Fermi velocity, elastic constant C13 and elastic constant C33 for a set of crystals of space group R-3m

The Fermi velocity, elastic constant C13 and elastic constant C33 of 6 crystals of space group R-3m are given in the table below. None of these values is measured: each was calculated with LDA in SIESTA 5.4.2.

```
crystal  mean Fermi velocity (×10⁵ m/s)  C13 (GPa)  C33 (GPa)
AlAu                             10.532      131.7     265.87
In2CN                             5.268       95.8     271.50
BaZrN2                            3.036       80.7     363.90
HgSnS2                            5.699       62.2     105.53
SiGe                             11.205       35.8     172.00
Mg                               10.554       22.9      77.20
```

There is a general tendency for the elastic constant C33 to be lower where the Fermi velocity is higher. AlAu and HgSnS2 are a case where the tendency fails, since AlAu has the higher Fermi velocity (10.532 ×10⁵ m/s compared with 5.699 ×10⁵ m/s) but an elastic constant C33 that is higher (265.87 GPa compared with 105.53 GPa).